Below you will find 10 crystals that contain germanium. Their minimum direct gaps were calculated with optB86b-vdW, and VASP was the program used. One detail to keep in mind is that the crystal structures were relaxed with PBE before these calculations were made. Only the mean atomic mass is not calculated here. It is simply derived from the formula of each crystal.

| crystal | mean atomic mass (u) | minimum direct gap (eV) |
|---|---|---|
| SrMoGeO6 (P312) | 39.1 | 1.968 |
| Hf5GeN8 (Pm) | 76.9 | 1.292 |
| SiGe (Pmma) | 50.4 | 0.587 |
| Si2GeN4 (Imma) | 26.4 | 1.861 |
| Si2Ge (C2/m) | 42.9 | 1.077 |
| Ge3N4 (I-43d) | 39.1 | 1.548 |
| In2Ge2O7 (C2/m) | 44.3 | 1.738 |
| Si3Ge3N8 (Cc) | 29.6 | 3.185 |
| Si5GeN8 (Pm) | 23.2 | 4.048 |
| HfZn2GeO6 (R3) | 47.8 | 2.834 |

One trend stands out: when the mean atomic mass is higher, the minimum direct gap is in most cases smaller. Looking closely, HfZn2GeO6 and Ge3N4 do not fit the pattern. The mean atomic mass is 47.8 u for HfZn2GeO6 and 39.1 u for Ge3N4, while the minimum direct gap is 2.834 eV for HfZn2GeO6 and 1.548 eV for Ge3N4, so the minimum direct gap of HfZn2GeO6 is larger.